### Computed values: Poisson's ratio, Young's modulus and maximum zone-centre phonon frequency without LO shift of crystals of space group P-6m2

Below you will find 16 crystals of space group P-6m2. Their Poisson's ratio, Young's modulus and maximum zone-centre phonon frequency without LO shift were calculated with PET-MAD-S 1.6, and UPET was the program used.

| crystal | Poisson's ratio | Young's modulus (GPa) | max. phonon at Γ, no LO shift (cm⁻¹) |
|---|---|---|---|
| Ta2WCN2 | 0.231 | 448.0 | 737.9 |
| HfVN2 | 0.226 | 454.0 | 725.7 |
| TaNb2CN2 | 0.204 | 473.7 | 725.4 |
| La2VMoN4 | 0.266 | 271.9 | 708.0 |
| Zr2TaNbN4 | 0.200 | 429.8 | 688.5 |
| HfNb3N4 | 0.205 | 438.4 | 679.6 |
| HfNbN2 | 0.196 | 433.5 | 667.2 |
| AlRuWC | 0.313 | 273.1 | 654.4 |
| HfMo3N4 | 0.272 | 365.8 | 652.9 |
| Nb6AlSiC4 | 0.265 | 284.1 | 579.7 |
| Sc2AgSnN4 | 0.366 | 122.6 | 556.0 |
| TaW2CN2 | 0.255 | 426.5 | 533.9 |
| Ta2AsP | 0.236 | 259.9 | 388.1 |
| Ta2SeS | 0.341 | 146.9 | 307.7 |
| K4PCl | 0.307 | 18.0 | 203.7 |
| InPd2Sb | 0.417 | 50.5 | 200.1 |

Among these crystals, Ta2WCN2 has the highest maximum zone-centre phonon frequency without LO shift (737.9 cm⁻¹). The lowest value, 200.1 cm⁻¹, is found for InPd2Sb. Next, compare maximum zone-centre phonon frequency without LO shift and Young's modulus. In this table, a higher maximum zone-centre phonon frequency without LO shift usually goes along with a higher Young's modulus. Exceptions do occur, such as La2VMoN4 compared with TaW2CN2. With 708.0 cm⁻¹ against 533.9 cm⁻¹, La2VMoN4 has the higher maximum zone-centre phonon frequency without LO shift, but its Young's modulus (271.9 GPa) is lower than that of TaW2CN2 (426.5 GPa). For a further exception, take Ta2WCN2 and TaNb2CN2. You would expect Ta2WCN2, with the higher maximum zone-centre phonon frequency without LO shift of 737.9 cm⁻¹ against 725.4 cm⁻¹, to follow the trend. Its Young's modulus, however, is lower: 448.0 GPa for Ta2WCN2 compared with 473.7 GPa for TaNb2CN2. On average, the maximum zone-centre phonon frequency without LO shift is 667.5 cm⁻¹ for the 10 crystals that contain nitrogen and 388.9 cm⁻¹ for the remaining ones.